The table below lists the outward shift of the neighbours and maximum gap near the Fermi level of 14 point defects in crystals that contain sodium. All values were calculated with PBE using VASP.

```
crystal      crystal structure                                                                                       defect  mean outward shift of neighbours (Å)  max. gap near the Fermi level (eV)
Na2LiF3                  P-3m1                                                                 Na vacancy, cell of 23 atoms                                  0.11                               6.769
NaAlSi2O6                 C2/c                                                    O vacancy (site 2 of 3), cell of 39 atoms                                 −0.20                               3.771
Na2NbSbO6                   R3                                                          Sb-on-Nb antisite, cell of 40 atoms                                  0.02                               2.747
KNaSb2O6                    R3                                                                 Na vacancy, cell of 39 atoms                                  0.04                               2.594
Na2Ag2BrCl3               Pmm2  Na-on-Ag antisite (next to 6 Cl), +2.4% biaxial strain in the (001) plane, cell of 32 atoms                                  0.02                               2.284
KNaNbSbO6                F-43m                                                                 Na vacancy, cell of 39 atoms                                  0.05                               2.234
Na3GdBr6                    R3                                                   Na vacancy (site 1 of 3), cell of 29 atoms                                  0.08                               2.146
NaInO2                    R-3m                       Na vacancy, +2.4% biaxial strain in the (0001) plane, cell of 27 atoms                                  0.09                               1.720
Na2PtO2                   Immm                 Na-on-Pt antisite, −1.2% biaxial strain in the (001) plane, cell of 35 atoms                                  0.16                               1.661
Na2S              antifluorite                                                                  S vacancy, cell of 47 atoms                                  0.04                               1.629
Na2ZnS2                   Ibam                                                          Zn-on-Na antisite, cell of 30 atoms                                 −0.04                               1.307
NaBiS2                    R-3m                                                           S-on-Bi antisite, cell of 28 atoms                                  0.00                               0.775
NaTlO2                    R-3m                                                                 Na vacancy, cell of 27 atoms                                  0.12                               0.689
NaInSO                    Pmm2                                                          In-on-Na antisite, cell of 32 atoms                                  0.01                               0.531
```

Knowing the outward shift of the neighbours of a crystal here tells us little about its maximum gap near the Fermi level. Among the crystals in the table, the Na-on-Pt antisite in Na2PtO2 has the largest outward shift of the neighbours (0.16 Å), and the O vacancy in NaAlSi2O6 has the smallest outward shift of the neighbours (−0.20 Å).